## Calculated maximum zone-centre phonon frequency without LO shift, lattice parameter c and minimum optical phonon frequency of crystals with the rutile structure

Listed below are maximum zone-centre phonon frequency without LO shift, lattice parameter c and minimum optical phonon frequency of 10 crystals with the rutile structure. Every value was calculated with HSE06 using the unnamed code.

```
crystal  max. phonon at Γ, no LO shift (cm⁻¹)  c (Å)  min. optical phonon at Γ (cm⁻¹)
GeO2                                   866.29   2.86                           172.96
TiO2                                   828.80   2.94                            76.33
VO2                                    817.46   2.85                          -201.09
SnO2                                   775.81   3.19                           129.18
IrO2                                   770.40   3.13                           190.84
RuS2                                   489.64   3.64                           -44.84
IrS2                                   486.62   3.67                           -87.03
VS2                                    438.64   3.13                            53.06
TiS2                                   413.45   3.41                           -73.42
IrSe2                                  288.65   3.88                           -94.64
```

As a rule, a higher maximum zone-centre phonon frequency without LO shift goes with a smaller lattice parameter c in this table. Against the trend, the lattice parameter c of RuS2 (3.64 Å) is larger than that of VS2 (3.13 Å), even though the maximum zone-centre phonon frequency without LO shift of RuS2 is higher, 489.64 cm⁻¹ against 438.64 cm⁻¹.

In IrS2 versus TiS2 the tendency breaks down too. Although IrS2 has the higher maximum zone-centre phonon frequency without LO shift, at 486.62 cm⁻¹ against 413.45 cm⁻¹, the lattice parameter c of IrS2 (3.67 Å) is larger than that of TiS2 (3.41 Å). IrSe2 shows the largest lattice parameter c here (3.88 Å), VO2 the smallest (2.85 Å).

Negative values in the table of phonon frequencies are to be read as imaginary frequencies, and they show that the structure is not stable in this form.